**The mean nearest-neighbour distance, work function and surface energy of films that contain tungsten compared**

Consider the 8 films that contain tungsten in the table below, whose mean nearest-neighbour distance, work function and surface energy have been obtained from LDA calculations run in the unnamed code.

| crystal | crystal structure | film | mean nearest-neighbour distance (Å) | work function (eV) | surface energy (J/m²) |
|---|---|---|---|---|---|
| TaW(100) | Cmmm | 11.1 Å | 2.67 | 4.314 | 3.94 |
| NbWCN(010) | Cm | 7.3 Å | 2.09 | 4.527 | 3.77 |
| TiW(100) | Cmmm | 9.4 Å | 2.62 | 4.074 | 3.05 |
| WB(110) | I4_1/amd | 6.6 Å | 1.99 | 4.928 | 2.83 |
| WMoSi4(100) | Cmmm | 4.5 Å | 2.51 | 4.527 | 2.54 |
| Ti5WC6(100) | C2/m | 19.2 Å | 2.10 | 4.378 | 2.04 |
| WN(10-10) | wurtzite | 7.5 Å | 1.95 | 4.653 | 1.78 |
| WMoN2(11-20) | P3m1 | 5.8 Å | 1.93 | 4.426 | 1.76 |

Of all the crystals in the table, TaW(100) has the largest mean nearest-neighbour distance, 2.67 Å, and WMoN2(11-20) the smallest, 1.93 Å. Broadly speaking, the crystals with a larger mean nearest-neighbour distance are also those with a higher surface energy, though the link is a tendency rather than a rule. One exception is WMoSi4(100) compared with NbWCN(010). Its mean nearest-neighbour distance of 2.51 Å exceeds the 2.09 Å of NbWCN(010), while its surface energy of 2.54 J/m² is lower than the 3.77 J/m² of NbWCN(010). The crystals NbWCN(010) and Ti5WC6(100) have nearly the same mean nearest-neighbour distance, 2.09 Å and 2.10 Å, yet their surface energy differs clearly: 3.77 J/m² against 2.04 J/m².